Calculations with PBEsol, run in Quantum ESPRESSO 7.5, supply the ionisation energy and mean nearest-neighbour distance of the 9 films with (100) faces that contain chlorine in the table.

```
crystal         crystal structure    film  ionisation energy (eV)  mean nearest-neighbour distance (Å)
Na5Br2Cl3(100)               C2/m   9.1 Å                   6.401                               2.7584
PbCl2(100)                   Pnma  11.3 Å                   5.795                               2.7807
CsCrCl3(100)                 C2/m  12.4 Å                   3.098                               2.5959
LaClO(100)                 P4/nmm   6.1 Å                   5.378                               2.5309
Sr2CN2Cl2(100)               C2/m   9.5 Å                   4.707                               2.0301
Zn2NCl(100)                Pna2_1   9.1 Å                   5.770                               1.9571
ZrBN2Cl(100)                I-4m2   5.9 Å                   6.028                               1.7409
MnZnCl2F2(100)               Cmmm  13.6 Å                   6.280                               2.1439
Sb2PClO(100)               P4/nmm   3.9 Å                   4.955                               2.3774
```

Of all entries, Na5Br2Cl3(100) shows the highest ionisation energy (6.401 eV), while CsCrCl3(100) shows the lowest (3.098 eV). The ionisation energy and the mean nearest-neighbour distance show no clear relation in this table. The ionisation energy hardly separates PbCl2(100) from Zn2NCl(100), at 5.795 eV and 5.770 eV, while the mean nearest-neighbour distance does, at 2.7807 Å and 1.9571 Å.